Calculated surface energy, work function and mean nearest-neighbour distance for films with (10-10) faces

Here you find calculated surface energy, work function and mean nearest-neighbour distance for 13 films with (10-10) faces. The method is PBE, and the program is VASP 6.6.1.

\begin{tabular}{lrrrrr}
\hline
crystal & crystal structure & film & surface energy (J/m²) & work function (eV) & mean nearest-neighbour distance (Å) \\
\hline
CrGeTe2(10-10) & P-3m1 & 14.4 Å & 0.2 & 4.31 & 2.83 \\
In6Sb5P(10-10) & P-3m1 & 3.7 Å & 0.3 & 4.29 & 2.95 \\
MnTe(10-10) & NiAs type & 3.7 Å & 0.4 & 4.53 & 2.83 \\
MgAl(10-10) & R-3m & 3.5 Å & 0.8 & 3.76 & 2.86 \\
LiPt2Sn(10-10) & P6\_3/mmc & 11.7 Å & 1.1 & 4.57 & 2.67 \\
WN(10-10) & wurtzite & 7.6 Å & 1.3 & 4.35 & 1.99 \\
Cu(10-10) & P6\_3/mmc & 6.7 Å & 1.4 & 4.64 & 2.53 \\
Ni2Ge(10-10) & P6\_3/mmc & 3.5 Å & 1.5 & 4.55 & 2.36 \\
TaSiC2(10-10) & P6\_3mc & 13.9 Å & 1.5 & 4.03 & 1.94 \\
FePd(10-10) & R-3m & 3.9 Å & 1.6 & 4.54 & 2.50 \\
HfTiN2(10-10) & P-3m1 & 10.7 Å & 1.6 & 4.04 & 2.16 \\
TiAlC2(10-10) & R-3m & 4.4 Å & 2.3 & 3.75 & 1.87 \\
Ta2N(10-10) & CdI2 type & 5.4 Å & 3.0 & 4.07 & 2.10 \\
\hline
\end{tabular}

As a rule, a higher surface energy comes with a smaller mean nearest-neighbour distance. There may be exceptions. Not all crystals follow it. FePd(10-10) has a higher surface energy than WN(10-10), 1.6 J/m² versus 1.3 J/m². Its mean nearest-neighbour distance, however, is larger: 2.50 Å versus 1.99 Å. Compare HfTiN2(10-10) with TaSiC2(10-10) as well. The surface energy is 1.6 J/m² for HfTiN2(10-10) and 1.5 J/m² for TaSiC2(10-10). So HfTiN2(10-10) has the higher surface energy. But the mean nearest-neighbour distance of HfTiN2(10-10) (2.16 Å) is larger than that of TaSiC2(10-10) (1.94 Å). This is a further exception. The mean nearest-neighbour distance is largest for In6Sb5P(10-10) (2.95 Å) and smallest for TiAlC2(10-10) (1.87 Å).